The table lists the change in volume per atom and distance to the site's neighbours of 10 boron-doped crystals, calculated with PBE in the unnamed plane-wave code.

```json
[
  {"crystal": "Si2Ge3Sn", "crystal structure": "Cm", "defect": "B-doped, cell of 36 atoms", "change in volume (%)": -2.7, "mean distance to neighbours (Å)": 2.194},
  {"crystal": "Zn3Hg3Te2Se3S", "crystal structure": "P31m", "defect": "B-doped, cell of 36 atoms", "change in volume (%)": -1.4, "mean distance to neighbours (Å)": 2.222},
  {"crystal": "ZrTiN2", "crystal structure": "R-3m", "defect": "B-doped, cell of 32 atoms", "change in volume (%)": 1.1, "mean distance to neighbours (Å)": 2.238},
  {"crystal": "Ti8C5", "crystal structure": "R-3m", "defect": "B-doped, cell of 26 atoms", "change in volume (%)": 1.3, "mean distance to neighbours (Å)": 2.219},
  {"crystal": "Si7Ge6Sn", "crystal structure": "R3m", "defect": "B-doped, cell of 42 atoms", "change in volume (%)": -2.1, "mean distance to neighbours (Å)": 2.165},
  {"crystal": "HfTa3C4", "crystal structure": "Pm-3m", "defect": "B-doped, cell of 32 atoms", "change in volume (%)": 0.5, "mean distance to neighbours (Å)": 2.270},
  {"crystal": "Zr4CN3", "crystal structure": "Pmmm", "defect": "B-doped, cell of 32 atoms", "change in volume (%)": 0.7, "mean distance to neighbours (Å)": 2.326},
  {"crystal": "HfNb3C2N2", "crystal structure": "P-6m2", "defect": "B-doped, cell of 32 atoms", "change in volume (%)": 1.0, "mean distance to neighbours (Å)": 2.276},
  {"crystal": "Zr2NbMoC4", "crystal structure": "C2/m", "defect": "B-doped, cell of 32 atoms", "change in volume (%)": 0.5, "mean distance to neighbours (Å)": 2.309},
  {"crystal": "SiSn", "crystal structure": "R3m", "defect": "B-doped, cell of 30 atoms", "change in volume (%)": -2.8, "mean distance to neighbours (Å)": 2.334}
]
```

No clear trend links the distance to the site's neighbours to the change in volume per atom across these crystals.